**Table of calculated formation energy and volume per atom: crystals that contain titanium**

The table lists the formation energy and volume per atom of 15 crystals that contain titanium, calculated with SevenNet-l3i5 in SevenNet 0.13.0. The mean atomic mass column derives from the formula of each crystal, not from the calculations.

| crystal | structure | formation energy (eV/atom) | volume per atom (Å³) | mean atomic mass (u) |
|---|---|---|---|---|
| Ti5WC6 | C2/m | -0.786 | 10.27 | 41.3 |
| TiRuO3 | Cc | -1.893 | 10.43 | 39.4 |
| Zr2TiN3 | Immm | -1.681 | 11.44 | 45.4 |
| ZrHf6TiN8 | Cm | -1.726 | 11.58 | 82.6 |
| PbTiO3 | cubic perovskite | -2.286 | 12.52 | 60.6 |
| LaTi2SbO6 | Cm | -2.605 | 12.97 | 45.2 |
| TiAl2Mo3C2 | P3m1 | -0.368 | 13.62 | 51.7 |
| Ti3Ru4 | I4/mmm | -0.333 | 14.71 | 78.3 |
| Ti4AlMo2Sn | R-3m | -0.296 | 16.34 | 66.1 |
| TiO2 | Pnma | -3.039 | 17.14 | 26.6 |
| Ti3CO8 | P3m1 | -2.431 | 20.15 | 23.6 |
| La2TiVS6 | Fm-3m | -1.517 | 20.65 | 56.9 |
| TiSi2SnO8 | P3m1 | -2.443 | 21.82 | 29.2 |
| BaTiS3 | Amm2 | -1.642 | 22.74 | 56.3 |
| TiGeO4 | F-43m | -2.320 | 23.17 | 30.7 |

Ranking the crystals by formation energy and by mean atomic mass gives broadly similar orders, with a higher formation energy usually meaning a higher mean atomic mass. Ti5WC6 departs from this tendency: its formation energy is higher than that of PbTiO3 (-0.786 eV/atom against -2.286 eV/atom), yet its mean atomic mass is lower (41.3 u against 60.6 u). The formation energy ranges from -3.039 eV/atom for TiO2 to -0.296 eV/atom for Ti4AlMo2Sn.